How crystals of space group P4/mmm that contain tellurium compare in density, lattice parameter a and density of states near the Fermi level

Calculations with SCAN in VASP 6.6.1 supply the density, lattice parameter a and density of states near the Fermi level of 6 crystals of space group P4/mmm that contain tellurium, which the following table sets side by side. The mean atomic mass is simple arithmetic on the formula, not an output of the calculations.

```
crystal	density (g/cm³)	mean atomic mass (u)	a (Å)	DOS within 0.2 eV of the Fermi level (states/eV per atom)
Ga2TeS	5.77	74.78	3.939	0.305
SiTeH2	4.24	39.43	3.389	0.322
Al2TeS	4.16	53.41	3.930	0.327
GaInTe2	6.60	109.94	4.298	0.411
Hg2TeS	9.61	140.21	4.095	0.447
NbTeF2	4.71	64.63	4.109	0.603
```

Crystals with a higher mean atomic mass mostly have a larger lattice parameter a as well. With a mean atomic mass of 74.78 u, Ga2TeS outranks NbTeF2 at 64.63 u. Its lattice parameter a, however, comes out smaller: 3.939 Å for Ga2TeS against 4.109 Å for NbTeF2. The lattice parameter a ranges from 3.389 Å for SiTeH2 up to 4.298 Å for GaInTe2.